**A table of density of states near the Fermi level, net spin moment per atom and degree of spin polarisation near the Fermi level for crystals that contain cobalt**

Calculated density of states near the Fermi level, net spin moment per atom and degree of spin polarisation near the Fermi level are given for 10 crystals that contain cobalt, using vdW-DF-C09 as implemented in SIESTA 5.4.2. Geometry relaxation had been carried out with PBEsol before these calculations.

| crystal | structure | DOS within 0.2 eV of the Fermi level (states/eV per atom) | net moment per atom (μB) | degree of spin polarisation (%) |
|---|---|---|---|---|
| Co7Cu | P4/mmm | 1.2 | 1.418 | 73 |
| FeCoB2 | Pmc2_1 | 0.6 | 0.254 | 64 |
| Co2Cu | I4/mcm | 1.1 | 1.081 | 70 |
| FeCo7 | P4/mmm | 1.2 | 1.707 | 58 |
| CoNi2Cu3 | Cm | 1.4 | 0.387 | 73 |
| Co3Au | Cu3Au type | 1.1 | 1.256 | 76 |
| Co7Ru | P4/mmm | 1.5 | 1.098 | 26 |
| YCo5 | P6/mmm | 1.7 | 1.093 | 69 |
| MnFeCoPd | P4mm | 1.2 | 1.655 | 39 |
| Co2Pd | I4/mcm | 1.2 | 1.333 | 77 |

Among all entries, YCo5 has the highest density of states near the Fermi level at 1.7 states/eV per atom, while FeCoB2 has the lowest at 0.6 states/eV per atom. Within this table, degree of spin polarisation near the Fermi level gives little indication of density of states near the Fermi level.